Results for crystals with the Heusler structure: Poisson's ratio, Drude plasma energy, Fermi velocity and lattice parameter a

Calculated with PBEsol in VASP, the Poisson's ratio, Drude plasma energy, Fermi velocity and lattice parameter a of 16 crystals with the Heusler structure are collected in the table below.

| crystal | Poisson's ratio | Drude plasma energy (eV) | mean Fermi velocity (×10⁵ m/s) | a (Å) |
|---|---|---|---|---|
| FeCo2Si | 0.34 | 6.22 | 2.53 | 5.545 |
| HfVFe2 | 0.37 | 4.18 | 2.60 | 5.942 |
| Fe2ReSi | 0.41 | 4.25 | 2.87 | 5.713 |
| AlCo2Ru | 0.33 | 4.81 | 2.91 | 5.772 |
| TiAlRu2 | 0.31 | 4.92 | 3.38 | 6.025 |
| Li2TiAl | 0.18 | 3.46 | 3.40 | 6.141 |
| ScInAg2 | 0.36 | 4.67 | 6.20 | 6.679 |
| ZrAlCu2 | 0.34 | 5.34 | 7.18 | 6.175 |
| Al2RhRu | 0.26 | 6.32 | 7.90 | 5.940 |
| LiGa2Ir | 0.36 | 7.41 | 8.15 | 6.016 |
| LiAl2Rh | 0.29 | 7.19 | 8.20 | 5.982 |
| LiCd2Pt | 0.38 | 7.60 | 10.45 | 6.452 |
| LiIn2Pd | 0.33 | 6.85 | 10.46 | 6.513 |
| LiAg2Ge | 0.35 | 6.65 | 10.50 | 6.300 |
| Li2InCu | 0.33 | 7.92 | 10.51 | 6.194 |
| LiInAg2 | 0.38 | 8.22 | 12.64 | 6.506 |

At 0.41, the Poisson's ratio of Fe2ReSi is the highest in the set, and at 0.18, that of Li2TiAl is the lowest. The lattice parameter a and the Poisson's ratio vary here without an evident connection. For Li2TiAl, the lattice parameter a is 6.141 Å and the Poisson's ratio 0.18. For ZrAlCu2, these are 6.175 Å and 0.34, close in the first but not in the second. For the rest of the table the mean Poisson's ratio is 0.36, compared with 0.29 for the 6 crystals that contain aluminium.